### Work function and density of states near the Fermi level for a set of films with (100) faces

The table lists the work function and density of states near the Fermi level of 11 films with (100) faces. All values were calculated with rev-vdW-DF2 in CP2K 2026.2. All structures had been relaxed with r2SCAN first. That is a different method from the one used here.

```
crystal          crystal structure    film  work function (eV)  DOS within 0.2 eV of the Fermi level (states/eV per atom)
TaWMo(100)                    Fmm2   6.4 Å               4.237                                                        1.4
TiW(100)                      Cmmm  11.0 Å               3.762                                                        1.3
W2MoSi4Ge2(100)               Fmm2   9.2 Å               4.632                                                        0.6
GaRu3(100)                  I4/mmm   7.4 Å               5.100                                                        1.4
PdSn(100)                     Pnma   9.1 Å               4.466                                                        0.4
WMo5(100)                     C2/m  11.5 Å               4.390                                                        0.8
Rh2Ru5(100)                   C2/m  13.2 Å               5.036                                                        1.2
YRh2Ge2(100)                I4/mmm   8.2 Å               4.344                                                        0.6
TiTaSi2Ge2(100)                 C2   8.5 Å               4.474                                                        0.5
Cu2Pt(100)                  I4/mmm   5.5 Å               5.503                                                        0.7
LaPd2Sb2(100)               P4/nmm   9.3 Å               4.254                                                        0.6
```

The work function ranges from 3.762 eV for TiW(100) to 5.503 eV for Cu2Pt(100). The density of states near the Fermi level varies without a clear pattern as the work function changes. Mean work function of the 4 crystals that contain tungsten: 4.255 eV. Mean work function of the others: 4.740 eV.